Calculated values (PET-OMat-S, UPET 0.3.1) of the mean nearest-neighbour distance and formation energy are listed for 12 crystals that contain hafnium.

| crystal | structure | mean nearest-neighbour distance (Å) | formation energy (eV/atom) |
|---|---|---|---|
| HfMoC2 | R-3m | 2.2300 | −0.52 |
| ZrHfH2 | Pmm2 | 2.0213 | −0.42 |
| ZrHfTi4N6 | C2/m | 2.1357 | −1.76 |
| Hf2CN | R-3m | 2.2914 | −1.47 |
| HfSiN | Cmmm | 2.1267 | −0.38 |
| HfGe2N4 | Pm | 1.8837 | −0.51 |
| Hf2TiC3 | Cmmm | 2.2433 | −0.91 |
| Hf4TiC5 | Immm | 2.2761 | −0.95 |
| ZrHfC2 | P-6m2 | 2.3347 | −0.76 |
| HfPt6Si6 | P6/mmm | 2.5153 | −0.41 |
| Hf2CoCuSn2 | P3m1 | 2.6495 | −0.36 |
| ZrHfNi2Si4 | Pm | 2.4636 | −0.58 |

The formation energy is highest for Hf2CoCuSn2 (−0.36 eV/atom) and lowest for ZrHfTi4N6 (−1.76 eV/atom). No clear link between formation energy and mean nearest-neighbour distance is visible here.